The following table contains degree of spin polarisation near the Fermi level, maximum atomic spin moment, mean nearest-neighbour distance and band gap for 9 crystals of space group P4/nmm that contain oxygen. The values were calculated with VASP 6.6.1 at the PBE level.

| crystal | degree of spin polarisation (%) | max. spin moment of an atom (μB) | mean nearest-neighbour distance (Å) | band gap (eV) |
|---|---|---|---|---|
| LaMnSbO | 9 | 3.44 | 2.54 | 0.0 |
| LaCrSbO | 29 | 2.64 | 2.53 | 0.0 |
| LaCrAsO | 31 | 2.30 | 2.42 | 0.0 |
| CeAsO | 74 | 0.61 | 2.37 | 0.0 |
| LaCrPO | 25 | 2.12 | 2.36 | 0.0 |
| CrBiPO | 21 | 2.13 | 2.34 | 0.0 |
| CeRuPO | 72 | 0.58 | 2.34 | 0.0 |
| CrSbPO | 2 | 2.01 | 2.30 | 0.0 |
| LaCoPO | 18 | 0.55 | 2.30 | 0.0 |

Where the maximum atomic spin moment is larger, the mean nearest-neighbour distance is, as a rule, larger too. Against this trend, the mean nearest-neighbour distance of CrBiPO (2.34 Å) is smaller than that of CeAsO (2.37 Å), even though the maximum atomic spin moment of CrBiPO (2.13 μB) is larger than that of CeAsO (0.61 μB). In the series LaCrPO 2.36 Å, LaCrAsO 2.42 Å, LaCrSbO 2.53 Å, a single element is replaced by the next one down its group, and the mean nearest-neighbour distance rises at each step.